## Calculated maximum atomic spin moment and substitution energy of point defects in crystals that contain ruthenium

Listed below are 7 point defects in crystals that contain ruthenium together with their maximum atomic spin moment and substitution energy. Each value comes from a calculation with PBE in SIESTA.

```
crystal     crystal structure                      defect  max. spin moment of an atom (μB)  substitution energy (eV)
TiRuO4                   Cmmm  In-doped, cell of 24 atoms                               0.0                      5.33
Ru4Si3Ge                   R3  Co-doped, cell of 32 atoms                               0.8                      0.41
Co3RuSi3Ge                 R3  Pt-doped, cell of 32 atoms                               0.2                      0.23
Ba2NbRuO6               Fm-3m   Y-doped, cell of 40 atoms                               0.6                      0.13
Pd3Ru3Re2                C2/m  Fe-doped, cell of 32 atoms                               2.7                     −0.01
NiPd2RuGe2              P-4m2  Fe-doped, cell of 24 atoms                               2.3                     −0.22
Sr2HfRuO6                C2/m  La-doped, cell of 40 atoms                               1.2                     −1.20
```

The highest substitution energy in the table belongs to In-doped TiRuO4 (5.33 eV), and the lowest belongs to La-doped Sr2HfRuO6 (−1.20 eV). In most cases, a larger maximum atomic spin moment goes together with a lower substitution energy. Comparing Fe-doped Pd3Ru3Re2 with La-doped Sr2HfRuO6 shows an exception. The maximum atomic spin moment of Fe-doped Pd3Ru3Re2 is larger (2.7 μB against 1.2 μB), while its substitution energy is higher (−0.01 eV against −1.20 eV). Each defect is neutral, and the pure elements serve as the source and sink for the atoms exchanged.